# Calculated minimum direct gap, ionisation energy and electron affinity across sheets that contain tellurium

Here we have 7 sheets that contain tellurium. Their minimum direct gap, ionisation energy and electron affinity were computed with LDA, using SIESTA. The crystal structures had been relaxed beforehand, using PBE+D3(BJ).

```
crystal          form  minimum direct gap (eV)  ionisation energy (eV)  electron affinity (eV)
Sc2Te3       3 layers                    0.904                    5.38                   5.155
ScSbTe3      3 layers                    0.648                    5.43                   5.187
GaTe         4 layers                    0.852                    4.76                   4.380
CuTe2Cl  single layer                    1.126                    5.29                   4.371
Bi2Te3       2 layers                    0.600                    5.23                   4.676
GaGeTe   single layer                    0.905                    5.09                   4.253
WTeSe        4 layers                    1.397                    4.29                   3.717
```

The electron affinity and the ionisation energy tend to go up together: where the electron affinity is larger, the ionisation energy is mostly higher as well. The tendency does not hold for GaTe and CuTe2Cl. The electron affinity is 4.380 eV for GaTe and 4.371 eV for CuTe2Cl, while the ionisation energy is 4.76 eV and 5.29 eV respectively, so the ionisation energy of GaTe is lower. For the electron affinity, the extremes are ScSbTe3 (5.187 eV) and WTeSe (3.717 eV).